### Computed volume per atom, Poisson's ratio and minimum optical phonon frequency for crystals that contain zirconium

This table covers 11 crystals that contain zirconium. For each crystal it gives the volume per atom, Poisson's ratio and minimum optical phonon frequency. The values come from calculations with PET-MAD-S 1.6 in UPET 0.3.1.

| crystal | structure | volume per atom (Å³) | Poisson's ratio | min. optical phonon at Γ (cm⁻¹) |
|---|---|---|---|---|
| Zr4Ta3N7 | C2/m | 11.501 | 0.293 | -71.0 |
| ZrHf5N6 | P2/m | 11.719 | 0.257 | 102.0 |
| SrZrO3 | cubic perovskite | 14.227 | 0.252 | -72.1 |
| ZrHf4CN4 | R3m | 11.922 | 0.235 | 75.0 |
| Zr2Ta3C5 | I4/mmm | 11.872 | 0.232 | 77.1 |
| ZrHfNbN3 | Imm2 | 11.559 | 0.313 | 40.5 |
| Zr5SiN8 | R-3m | 12.692 | 0.320 | -133.8 |
| ZrTa4C5 | R-3m | 11.471 | 0.250 | 74.7 |
| Zr2Mo2SiC3 | P6_3mc | 12.944 | 0.259 | 58.7 |
| ZrHfC2 | P4/mmm | 12.832 | 0.185 | 165.0 |
| ZrHfAl4 | F-43m | 17.169 | 0.172 | 146.6 |

Crystals with a higher Poisson's ratio mostly have a lower minimum optical phonon frequency. Compare ZrHf5N6 with ZrHf4CN4. ZrHf5N6 has a Poisson's ratio of 0.257, ZrHf4CN4 one of 0.235. Still, ZrHf5N6 has a higher minimum optical phonon frequency, with 102.0 cm⁻¹ against 75.0 cm⁻¹. The mean Poisson's ratio is 0.284 for the 5 crystals that contain nitrogen. It is 0.225 for the others. ZrHf5N6 (0.257) and SrZrO3 (0.252) are close in Poisson's ratio. In minimum optical phonon frequency they are far apart, at 102.0 cm⁻¹ and -72.1 cm⁻¹. The Poisson's ratio ranges from 0.172 for ZrHfAl4 to 0.320 for Zr5SiN8.

Check the phonon table for negative frequencies. Each one stands for an imaginary frequency. Their presence means that this form of the structure is not stable. Keep in mind that some of these crystals exist only on paper. The calculations do not show which of them can be made.